## Sheets that contain sulfur: minimum direct gap and electron affinity

SIESTA calculations at the optB88-vdW level provide the minimum direct gap and electron affinity listed here for 12 sheets that contain sulfur. Relaxation of the structures had been done with PBE+D3(BJ) in advance.

```
crystal                          form  minimum direct gap (eV)  electron affinity (eV)
In2SeS                   single layer                     1.84                     4.6
SnP2S6                       2 layers                     1.18                     5.0
Zr3HfS8                  single layer                     1.06                     5.4
Pt2Se3S                  single layer                     0.77                     4.7
SnS2                         4 layers                     1.63                     5.4
Ga2SeS                       2 layers                     1.85                     3.9
HfS3                         2 layers                     1.12                     4.9
ZrSnS4                   single layer                     0.79                     6.4
WSeS                         4 layers                     1.76                     4.4
WMo2S6                   single layer                     1.72                     4.4
GaS      turned 180°, S over a hollow                     2.15                     3.8
MoSeS                        2 layers                     1.50                     4.3
```

The largest minimum direct gap in the table belongs to GaS (2.15 eV), the smallest to Pt2Se3S (0.77 eV). The table shows a tendency for a larger minimum direct gap to go along with a smaller electron affinity.

Not every pair follows this. For SnS2, the minimum direct gap is larger than for Pt2Se3S (1.63 eV against 0.77 eV), but the electron affinity is larger (5.4 eV against 4.7 eV). A further exception is In2SeS: its minimum direct gap of 1.84 eV is larger than the 1.50 eV of MoSeS, yet its electron affinity, 4.6 eV, is larger than that of MoSeS (4.3 eV).